## Computed elastic constant C12, mean nearest-neighbour distance and minimum direct gap for crystals of two elements

Each of the 10 crystals of two elements in the table was calculated with AM05 using SIESTA 5.4.2, and the columns give their elastic constant C12, mean nearest-neighbour distance and minimum direct gap.

| crystal | C12 (GPa) | mean nearest-neighbour distance (Å) | minimum direct gap (eV) |
|---|---|---|---|
| GaN (wurtzite) | 122 | 1.95 | 1.9 |
| HfO2 (P4_2/nmc) | 242 | 2.06 | 4.7 |
| ZrO2 (P4_2/nmc) | 220 | 2.08 | 4.0 |
| HfO2 (rutile) | 200 | 2.08 | 3.8 |
| OsSi (P2_13) | 213 | 2.38 | 0.6 |
| RuSi (P2_13) | 181 | 2.39 | 0.3 |
| CdS (wurtzite) | 48 | 2.54 | 1.3 |
| Na2Se (Pn-3m) | 15 | 2.72 | 1.6 |
| PbSe (rock salt) | 12 | 3.08 | 0.4 |
| CsBr (CsCl type) | 6 | 3.73 | 4.5 |

The mean nearest-neighbour distance and the elastic constant C12 run roughly against each other: a larger mean nearest-neighbour distance usually comes with a lower elastic constant C12. OsSi and GaN show that the rule can fail. The mean nearest-neighbour distance is larger for OsSi (2.38 Å) than for GaN (1.95 Å), whereas the elastic constant C12 is higher for OsSi (213 GPa) than for GaN (122 GPa). The 3 crystals that contain oxygen have a mean elastic constant C12 of 221 GPa, compared with 85 GPa for the rest. The highest elastic constant C12 in the table belongs to HfO2 (P4_2/nmc) (242 GPa), the lowest to CsBr (6 GPa).